Computed density of states near the Fermi level, formation energy, density and lattice parameter a of crystals of the NiAs type

We calculated density of states near the Fermi level, formation energy, density and lattice parameter a for 10 crystals of the NiAs type. The runs used revTPSS in VASP. Results are in the table.

```
crystal  DOS within 0.2 eV of the Fermi level (states/eV per atom)  formation energy (eV/atom)  density (g/cm³)   a (Å)
SiC                                                           0.11                       0.314              4.0  2.8481
NbN                                                           0.20                      -1.086              8.2  2.9917
BAs                                                           0.31                       0.899              5.9  3.2088
PaN                                                           0.94                      -1.205             13.5  3.3888
ZrTe                                                          0.29                      -0.972              7.8  3.6906
PtSi                                                          0.35                      -0.564             11.9  3.6946
SiGe                                                          0.37                       0.266              4.8  3.7349
InP                                                           0.34                       0.044              5.8  3.8372
AgSn                                                          0.36                      -0.005              8.4  4.3312
PtBi                                                          0.45                      -0.232             14.9  4.3618
```

Sorting by density of states near the Fermi level roughly sorts by lattice parameter a too. A higher density of states near the Fermi level mostly means a larger lattice parameter a. Compare PaN and InP. Density of states near the Fermi level: 0.94 states/eV per atom and 0.34 states/eV per atom. Lattice parameter a: 3.3888 Å and 3.8372 Å. So PaN has the higher density of states near the Fermi level but the smaller lattice parameter a. The density of states near the Fermi level ranges from 0.11 states/eV per atom for SiC to 0.94 states/eV per atom for PaN.